We calculated the band gaps for 8 crystals that contain lead with PBE+U in VASP, and the results are listed below. Before these calculations, the crystal structures had been relaxed with a different method, r2SCAN. Unlike the other columns, the mean atomic mass is not calculated from the crystal structure but from the formula alone.

```
crystal     structure  band gap (eV)  mean atomic mass (u)
TiPbSeO2       P4/mmm          0.202                 73.21
BaTi2PbO6      P4/mmm          2.420                 53.63
BaSn2PbO6      P4/mmm          1.149                 67.79
TiPbTeO2       P4/mmm          0.000                 82.93
TiPbSO2        P4/mmm          0.531                 63.83
Nb3SnPb2O9      P-3m1          0.000                 63.72
Zr3SnPb2O9      P-3m1          2.247                 63.38
BaZr2PbO6      P4/mmm          3.335                 62.30
```

For TiPbSO2 0.531 eV, TiPbSeO2 0.202 eV, TiPbTeO2 0.000 eV, where one element moves down its group and the rest stays the same, the band gap drops from each crystal to the next. Crystals with a higher mean atomic mass mostly have a smaller band gap. The trend is not followed by BaSn2PbO6 and Nb3SnPb2O9. The mean atomic mass of BaSn2PbO6 is higher (67.79 u, against 63.72 u for Nb3SnPb2O9), while the band gap of BaSn2PbO6, at 1.149 eV, is larger than the 0.000 eV of Nb3SnPb2O9. TiPbSO2 and Zr3SnPb2O9 have nearly the same mean atomic mass (63.83 u and 63.38 u), but clearly different values of the band gap: 0.531 eV and 2.247 eV. We can split the table into two groups: 3 crystals that contain barium, with a mean band gap of 2.301 eV, and the rest, with a mean of 0.596 eV.

These results don't tell us which crystals can be made in practice. Some of the crystals here exist only on paper.